# Calculated maximum zone-centre phonon frequency without LO shift, minimum optical phonon frequency and lattice parameter a for crystals of space group R3m that contain selenium

For 6 crystals of space group R3m that contain selenium, we calculated the maximum zone-centre phonon frequency without LO shift, minimum optical phonon frequency and lattice parameter a with PBE+D4, using CP2K. The results are collected in the table that follows. Unlike the other columns, the mean atomic mass requires no calculation of the crystal. The formula alone fixes it.

| crystal | max. phonon at Γ, no LO shift (cm⁻¹) | mean atomic mass (u) | min. optical phonon at Γ (cm⁻¹) | a (Å) |
|---|---|---|---|---|
| BiSbSe3 | 195.7 | 113.53 | 51.4 | 4.10 |
| InSbSe3 | 207.3 | 94.70 | 50.4 | 4.03 |
| As2Te2Se | 211.0 | 96.80 | 40.1 | 3.97 |
| InSe | 224.3 | 96.90 | 36.4 | 4.04 |
| GaInTeSe | 258.9 | 97.78 | 27.3 | 4.06 |
| GaInSe2 | 268.1 | 85.62 | 40.2 | 3.90 |

There is a general tendency in the table for a higher mean atomic mass to go along with a larger lattice parameter a. Compare As2Te2Se and InSbSe3: the mean atomic mass is higher for As2Te2Se (96.80 u, against 94.70 u), while the lattice parameter a is smaller (3.97 Å, against 4.03 Å). No crystal here exceeds BiSbSe3 in lattice parameter a, which reaches 4.10 Å, and none falls below GaInSe2, at 3.90 Å.